Calculated mean nearest-neighbour distance, formation energy and density of crystals that contain tin

We calculated the mean nearest-neighbour distance, formation energy and density for 7 crystals that contain tin with r2SCAN in VASP. The results are given in the table. Unlike the other columns, the mean atomic mass was not calculated but taken from the chemical formula.

\begin{tabular}{lrrrrr}
\hline
crystal & structure & mean atomic mass (u) & mean nearest-neighbour distance (Å) & formation energy (eV/atom) & density (g/cm³) \\
\hline
Ti6AlSn & P-6m2 & 54.1 & 2.881 & -0.31 & 5.21 \\
Be2SiSnSb4 & I-4 & 81.5 & 2.519 & 0.02 & 5.11 \\
Sn2SeS3 & C2 & 68.8 & 2.434 & -0.41 & 3.83 \\
ZrTiSn2O6 & Fm-3m & 47.3 & 2.145 & -2.46 & 5.99 \\
ZnSnO3 & R-3 & 46.4 & 2.035 & -1.75 & 6.73 \\
Si2SnC3 & P6\_3mc & 35.2 & 1.916 & 0.16 & 4.80 \\
HfSiGeSnO8 & I-4 & 43.8 & 1.782 & -2.59 & 7.28 \\
\hline
\end{tabular}

On the whole, the mean atomic mass was higher where the mean nearest-neighbour distance was larger. One exception was Ti6AlSn. Its mean nearest-neighbour distance of 2.881 Å was larger than the 2.519 Å of Be2SiSnSb4, but its mean atomic mass of 54.1 u was lower than the 81.5 u of Be2SiSnSb4.

Whether all of these crystals can actually be made was not settled by the calculations, and some of them exist only on paper.